**Density of states near the Fermi level, formation energy and mean nearest-neighbour distance of crystals of space group Pm, calculated values**

The following table holds 7 crystals of space group Pm together with their density of states near the Fermi level, formation energy and mean nearest-neighbour distance, all calculated by me with PBE in VASP.

| crystal | DOS within 0.2 eV of the Fermi level (states/eV per atom) | formation energy (eV/atom) | mean nearest-neighbour distance (Å) |
|---|---|---|---|
| Ti4B3C | 0.5 | -0.789 | 2.045 |
| Nb4CN3 | 0.5 | -0.777 | 2.060 |
| ZrTi3Si2Ge2 | 0.4 | -0.708 | 2.561 |
| NiAg5Sn2 | 0.4 | 0.022 | 2.855 |
| ZrCoPt2Si4 | 0.4 | -0.550 | 2.402 |
| Pd5PtSiGe2 | 0.2 | -0.554 | 2.500 |
| Mg4AuBi2Sb3 | 0.1 | -0.102 | 2.828 |

The formation energy ranges from -0.789 eV/atom for Ti4B3C up to 0.022 eV/atom for NiAg5Sn2. In most cases, the crystal with the larger mean nearest-neighbour distance also has the higher formation energy. I note an exception in ZrTi3Si2Ge2 and ZrCoPt2Si4: ZrTi3Si2Ge2 has the larger mean nearest-neighbour distance (2.561 Å, against 2.402 Å for ZrCoPt2Si4), while its formation energy of -0.708 eV/atom is lower than the -0.550 eV/atom of ZrCoPt2Si4.